Each row is one of 12 crystals of space group Im-3m. The columns give the net spin moment per atom and lattice parameter a. These were calculated in Quantum ESPRESSO with PBEsol.

| crystal | net moment per atom (μB) | a (Å) |
|---|---|---|
| Ni3Ru5 | 0.09 | 5.8418 |
| MnAl4 | 0.00 | 5.5729 |
| La3YFe4O12 | 0.58 | 7.5877 |
| Mn3Ni5 | 1.74 | 5.6670 |
| MnAl3Ni4 | 0.48 | 5.7178 |
| MnZn4 | 0.00 | 5.6302 |
| Mn3AlNi4 | 1.61 | 5.7330 |
| Mn3Fe5 | 1.70 | 5.5539 |
| Mn3Co5 | 2.10 | 5.6131 |
| Ti4Ni7Ge6 | 0.00 | 7.6253 |
| Rh3Ru5 | 0.29 | 6.0465 |
| MnGa4 | 0.00 | 5.5114 |

No clear tendency connects the net spin moment per atom with the lattice parameter a in these crystals. The 8 crystals that contain manganese have a mean net spin moment per atom of 0.95 μB. The others have a mean of 0.24 μB.